Single layers compared by minimum direct gap and ionisation energy

The following 13 single layers were calculated with rVV10, using VASP 6.6.1. For each crystal the table shows the minimum direct gap and ionisation energy.

| crystal | minimum direct gap (eV) | ionisation energy (eV) |
|---|---|---|
| ZrSeS | 0.818 | 6.085 |
| Sc2Ge2Se5 | 1.059 | 6.061 |
| HfSe2 | 1.462 | 5.691 |
| ThTe2I2 | 1.391 | 5.603 |
| PtSnSe4 | 1.092 | 5.597 |
| GeBiTe3 | 1.089 | 5.413 |
| InGeTe3 | 0.690 | 5.364 |
| Sc4Te5Se | 0.416 | 5.348 |
| As2Te2S | 1.073 | 5.157 |
| SiS | 0.429 | 5.139 |
| SiTe2 | 1.201 | 5.128 |
| WMoTe4 | 1.021 | 4.924 |
| PbO | 2.456 | 4.742 |

PbO has the largest minimum direct gap in the table (2.456 eV), and Sc4Te5Se the smallest (0.416 eV). Sorting the table by ionisation energy does not bring the minimum direct gap into any recognizable order.